Table: mean nearest-neighbour distance, surface energy and electron affinity of films with (110) faces that contain oxygen

Using the unnamed code at the r2SCAN level, we calculated the mean nearest-neighbour distance, surface energy and electron affinity of 9 films with (110) faces that contain oxygen. The values are listed below.

```
crystal,crystal structure,film,mean nearest-neighbour distance (Å),surface energy (J/m²),electron affinity (eV)
V2Cd2O7(110),C2/m,16.6 Å,1.80,0.5,4.47
Ba2FeBiO6(110),Fm-3m,5.8 Å,2.00,0.6,4.28
SiO2(110),C222_1,4.4 Å,1.62,0.6,2.32
NiWO4(110),P2/c,7.1 Å,1.86,1.0,6.11
YPO4(110),I4_1/amd,7.3 Å,1.67,1.1,2.31
Ag2O3(110),Fdd2,16.2 Å,1.98,1.6,6.14
BeO(110),P4_2/mnm,11.4 Å,1.58,1.6,1.33
MgSiO3(110),Cmcm,7.7 Å,1.76,1.8,2.77
IrO2(110),Pa-3,3.4 Å,1.89,2.0,5.02
```

The electron affinity ranges from 1.33 eV for BeO(110) to 6.14 eV for Ag2O3(110). The electron affinity and the mean nearest-neighbour distance broadly move together. A crystal with a larger electron affinity will usually have a larger mean nearest-neighbour distance, though not always. The trend does not hold everywhere. Compare NiWO4(110) and Ba2FeBiO6(110), with an electron affinity of 6.11 eV and 4.28 eV respectively. Although NiWO4(110) has the larger electron affinity, its mean nearest-neighbour distance of 1.86 Å is smaller than the 2.00 Å found for Ba2FeBiO6(110).